Crystals of four elements: minimum direct gap and estimated Vickers hardness

This table collects 7 crystals of four elements together with their minimum direct gap and estimated Vickers hardness. The values come from calculations with PBE, run in VASP.

```
crystal      structure  minimum direct gap (eV)  estimated Vickers hardness (GPa)
AlGaIn2P4        P-4m2                     1.14                              5.84
GaBSbP             R3m                     1.07                              9.32
GaBSbAs            R3m                     0.72                              8.36
InBSbP             R3m                     0.52                              6.69
Al3GaSb2As2       Fmm2                     0.49                              5.05
Al6Sb2As3P        P3m1                     0.36                              5.27
Al2In3As4P         R3m                     0.24                              4.64
```

- Of all the crystals in the table, GaBSbP has the highest estimated Vickers hardness, 9.32 GPa, and Al2In3As4P has the lowest, 4.64 GPa.
- As a general tendency, the estimated Vickers hardness is higher where the minimum direct gap is larger.
- The trend is not followed by AlGaIn2P4 and GaBSbAs. The minimum direct gap of AlGaIn2P4 is larger (1.14 eV, against 0.72 eV for GaBSbAs), while the estimated Vickers hardness of AlGaIn2P4, at 5.84 GPa, is lower than the 8.36 GPa of GaBSbAs.
- On average, the estimated Vickers hardness is 8.12 GPa for the 3 crystals that contain boron and 5.20 GPa for the remaining ones.